Calculated mean nearest-neighbour distance and density of crystals of three elements

I ran B1WC calculations in VASP for 10 crystals of three elements, and the table gives the resulting mean nearest-neighbour distance and density. Unlike the other columns, the mean atomic mass is taken from the formula rather than from any calculation.

```
crystal	structure	mean nearest-neighbour distance (Å)	mean atomic mass (u)	density (g/cm³)
ScInN2	P-4m2	2.10	46.9	5.310
Sn2TeS3	R-3m	2.62	76.9	5.051
MgZrN2	R-3m	2.22	35.9	5.305
MgTiN2	R-3m	2.09	25.0	4.352
AlCuS2	Pmn2_1	2.21	38.7	3.533
MgHfN2	R-3m	2.20	57.7	8.748
AlCuTe2	Pmn2_1	2.55	86.4	5.341
InCuSe2	I-42d	2.45	84.1	5.822
GeSnTe2	Pm	2.88	111.6	6.388
TlCuSe2	I-42d	2.46	106.5	7.142
```

The mean nearest-neighbour distance and the mean atomic mass broadly rise together. Crystals with a larger mean nearest-neighbour distance mostly also have a higher mean atomic mass. Compare Sn2TeS3 with TlCuSe2. The mean nearest-neighbour distance is 2.62 Å for Sn2TeS3 and 2.46 Å for TlCuSe2, so it is larger for Sn2TeS3, yet the mean atomic mass of Sn2TeS3, 76.9 u, is lower than the 106.5 u of TlCuSe2.

Along MgTiN2 2.09 Å, MgZrN2 2.22 Å, MgHfN2 2.20 Å, where a single element moves down its group, the mean nearest-neighbour distance goes up at some steps and down at others. Of the crystals listed, GeSnTe2 has the largest mean nearest-neighbour distance, at 2.88 Å, while MgTiN2 has the smallest, at 2.09 Å.